Density, effective hole mass, band gap and lattice parameter a in a set of crystals of space group P3m1

This table collects calculated density, effective hole mass, band gap and lattice parameter a for 9 crystals of space group P3m1, obtained with r2SCAN+D4 in the unnamed code.

```
crystal,density (g/cm³),hole mass (mₑ),band gap (eV),a (Å)
Al4Se3S,3.2,0.577,1.64,3.70
Al4TeSe2S,3.4,0.322,1.07,3.79
Mg4ZnCdSe6,4.0,0.540,2.13,4.18
Mg3Zn2CdSe6,4.3,0.526,1.90,4.14
AlIn2AsP2,4.4,0.198,1.17,4.10
AlGaTeSe,4.5,0.352,1.19,3.92
MgZn4CdSe6,5.0,0.449,1.73,4.06
In4Se3S,5.2,0.268,0.92,3.99
MgHg3S4,6.3,0.190,0.45,4.14
```

The effective hole mass and the band gap tend to rise together: a larger effective hole mass usually goes with a larger band gap. An exception is Al4Se3S, whose effective hole mass of 0.577 mₑ is larger than that of Mg3Zn2CdSe6 (0.526 mₑ), while its band gap, 1.64 eV, is smaller than that of Mg3Zn2CdSe6, 1.90 eV. Among these crystals, the effective hole mass is largest for Al4Se3S (0.577 mₑ) and smallest for MgHg3S4 (0.190 mₑ).